**Crystals of space group Ama2 that contain tungsten compared by lattice parameter b, lattice parameter a, density and formation energy**

Take 8 crystals of space group Ama2 that contain tungsten. Their lattice parameter b, lattice parameter a, density and formation energy were worked out with r2SCAN in VASP, and that is what the table shows.

| crystal | b (Å) | a (Å) | density (g/cm³) | formation energy (eV/atom) |
|---|---|---|---|---|
| WMo | 7.1273 | 5.061 | 14.45 | 0.12 |
| TaW2Mo | 7.2117 | 5.124 | 16.05 | 0.11 |
| W3Mo | 7.1362 | 5.069 | 16.66 | 0.10 |
| NbW3 | 7.2125 | 5.120 | 16.07 | 0.08 |
| TaW | 7.3045 | 5.167 | 17.53 | 0.08 |
| TiW3 | 7.1369 | 5.090 | 15.39 | 0.07 |
| TaW3 | 7.2270 | 5.104 | 18.24 | 0.05 |
| Ta2PtW | 7.2633 | 5.125 | 18.35 | -0.30 |

TaW comes out with the largest lattice parameter b in the table, 7.3045 Å, while WMo has the smallest, 7.1273 Å. Looking across the table, a larger lattice parameter b tends to come with a larger lattice parameter a. An exception is TaW3: its lattice parameter b is larger than that of TaW2Mo (7.2270 Å against 7.2117 Å), yet its lattice parameter a is smaller (5.104 Å against 5.124 Å). Averaged over the 4 crystals that contain tantalum, the lattice parameter b is 7.2516 Å. For the remaining ones it is 7.1532 Å.